**Elastic constant C13 and minimum optical phonon frequency for a set of crystals of space group I-4m2**

For 13 crystals of space group I-4m2, the table gives the elastic constant C13 and minimum optical phonon frequency as obtained from PET-OMat-S calculations carried out with UPET.

| crystal | C13 (GPa) | min. optical phonon at Γ (cm⁻¹) |
|---|---|---|
| ScAl2N3 | 134 | 215.4 |
| NbCoNiSi2 | 144 | 155.7 |
| Al3P2N | 77 | 127.4 |
| Ni2AuPd | 146 | 126.5 |
| VMnC | 42 | 126.4 |
| Si4Ge2SnC3 | 88 | 90.0 |
| Mg4CdO5 | 95 | 77.3 |
| Al5As3P2 | 53 | 75.6 |
| Al3Ga2SbAs4 | 43 | 55.5 |
| Ga2InSbAs2 | 36 | 54.1 |
| GaIn2As3 | 39 | 50.4 |
| Mn2HgTe3 | 28 | 29.4 |
| Hg5SeS4 | 41 | 22.5 |

If the crystals are compared in pairs, the one with the higher minimum optical phonon frequency mostly has the higher elastic constant C13 too. An exception is found in ScAl2N3 and Ni2AuPd, where the crystal with the higher minimum optical phonon frequency, ScAl2N3 (215.4 cm⁻¹ against 126.5 cm⁻¹), has the lower elastic constant C13, 134 GPa against 146 GPa.

A further exception is found for Al3P2N and Mg4CdO5. The minimum optical phonon frequency of Al3P2N is higher (127.4 cm⁻¹ against 77.3 cm⁻¹), yet its elastic constant C13 is lower (77 GPa against 95 GPa). If we separate the 3 crystals that contain gallium from the others, their mean minimum optical phonon frequency is 53.3 cm⁻¹ against 104.6 cm⁻¹.